### Change in volume per atom and distance to the site's neighbours for point defects in crystals that contain phosphorus

Covered here: 10 point defects in crystals that contain phosphorus, each with its change in volume per atom and distance to the site's neighbours as calculated by CHGNet 0.3.0 in the chgnet package.

| crystal | crystal structure | defect | change in volume (%) | mean distance to neighbours (Å) |
|---|---|---|---|---|
| NbPO5 | P4/nmm | Ta-doped, cell of 28 atoms | -1.0 | 1.96 |
| Al2InPN2 | P3m1 | 25% C | 1.7 | 2.09 |
| AlGaInP3 | P3m1 | Si-doped, cell of 24 atoms | -0.8 | 2.30 |
| GaP | wurtzite | Ge-doped, cell of 36 atoms | 0.0 | 2.38 |
| Al3GaP4 | P-43m | Ge-doped, cell of 32 atoms | -0.2 | 2.39 |
| Al2GaIn2P5 | Cm | Mg-doped, cell of 30 atoms | -0.2 | 2.52 |
| NbP | Fdd2 | 10% S, +0.75% biaxial strain in the (110) plane | -0.2 | 2.57 |
| Al3As2P | P3m1 | 3.7% Sn | 0.9 | 2.60 |
| Nb2AsP | Imm2 | 11.1% Si | 0.3 | 2.60 |
| AlInSbP | P3m1 | 25% Mg | -0.7 | 2.77 |

Sorted by distance to the site's neighbours, the crystals fall in no recognizable order of change in volume per atom. Among all entries, AlInSbP with 25% Mg shows the largest distance to the site's neighbours (2.77 Å) and Ta-doped NbPO5 the smallest (1.96 Å).